For 13 crystals of space group Pm-3m, the density and linear thermal expansion coefficient at 300 K were calculated with PBEsol using Quantum ESPRESSO 7.5, and the results are collected in the table below.

```
crystal   density (g/cm³)  linear thermal expansion at 300 K (×10⁻⁶/K)
CdPb3F8              7.70                                        25.09
Pb4TeSe3             8.35                                        24.52
Mg3PbSe4             5.41                                        21.43
Sr3CaTe4             4.84                                        15.73
Sr3CaSe4             4.48                                        14.94
Mg8Si3Ge             2.30                                        14.32
ScIn3N4              7.58                                        10.65
Sc4As3P              4.66                                        10.24
Sc3SnB               4.51                                         8.88
Zr3NbC4              7.04                                         6.09
Hf3NbC4             11.81                                         5.69
ZrNb3C4              7.63                                         5.54
Ti3NbH8              4.73                                         4.61
```

Within this set, knowing the density of a crystal says little about its linear thermal expansion coefficient at 300 K. The highest density in the table belongs to Hf3NbC4, at 11.81 g/cm³, and the lowest to Mg8Si3Ge, at 2.30 g/cm³.